# Calculated values of change in volume per atom and substitution energy for iodine-doped crystals

The table collects the calculated change in volume per atom and substitution energy of 6 iodine-doped crystals, obtained with r2SCAN+D3(BJ) as implemented in the unnamed code.

| crystal | crystal structure | defect | change in volume (%) | substitution energy (eV) |
|---|---|---|---|---|
| TaS2 | P6_3/mmc | I-doped, cell of 24 atoms | 3.9 | 0.37 |
| Ta2Se3S | P3m1 | I-doped, cell of 24 atoms | 2.4 | 0.01 |
| Bi2Te2S | R-3m | I-doped, cell of 35 atoms | 1.3 | 0.10 |
| GeS2 | P4_2/nmc | I-doped, cell of 24 atoms | 5.9 | 1.59 |
| Cu2ZnSnS4 | I-4 | I-doped, cell of 32 atoms | 3.1 | 1.44 |
| HfSnSe2S2 | P3m1 | I-doped, cell of 24 atoms | 2.9 | 1.07 |

The change in volume per atom is largest for I-doped GeS2 (5.9 %) and smallest for I-doped Bi2Te2S (1.3 %). In most cases, the change in volume per atom is larger where the substitution energy is higher. The tendency does not hold for I-doped Bi2Te2S and I-doped Ta2Se3S. With a substitution energy of 0.10 eV, I-doped Bi2Te2S exceeds I-doped Ta2Se3S (0.01 eV), but its change in volume per atom, 1.3 %, is smaller than that of I-doped Ta2Se3S, 2.4 %.